## Table of computed bulk modulus, elastic constant C44 and Young's modulus for crystals of two elements

This table collects the calculated bulk modulus, elastic constant C44 and Young's modulus of 13 crystals of two elements. MACE serves for all calculations, which use MACE-MPA-0.

| crystal | structure | bulk modulus (GPa) | C44 (GPa) | Young's modulus (GPa) |
|---|---|---|---|---|
| YPb3 | Cu3Au type | 48.24 | 17.6 | 34 |
| Nb15Ga | Pm-3m | 169.56 | 7.3 | 54 |
| Co3Se4 | Fd-3m | 99.62 | 35.7 | 99 |
| LaP | rock salt | 68.56 | 39.8 | 115 |
| GaRu2 | P6_3/mmc | 257.23 | 24.5 | 116 |
| NbH2 | fluorite | 231.03 | 60.6 | 159 |
| Ti5Ir3 | P4/mmm | 213.84 | 90.1 | 194 |
| NbO2 | P4_2/mnm | 230.01 | 69.6 | 197 |
| Ta6Co7 | R-3m | 221.34 | 66.4 | 207 |
| MoAs | I4_1md | 169.99 | 86.4 | 222 |
| VS | I4_1md | 161.55 | 83.1 | 226 |
| GeO2 | P4_2/mnm | 203.86 | 138.6 | 321 |
| TaRh3 | Cu3Au type | 282.84 | 176.7 | 385 |

A higher Young's modulus mostly goes with a higher elastic constant C44 in this set. The trend does not hold for Ta6Co7 and Ti5Ir3. Although the Young's modulus of Ta6Co7 is higher (207 GPa against 194 GPa), its elastic constant C44 is lower (66.4 GPa against 90.1 GPa). The Young's modulus ranges from 34 GPa for YPb3 to 385 GPa for TaRh3.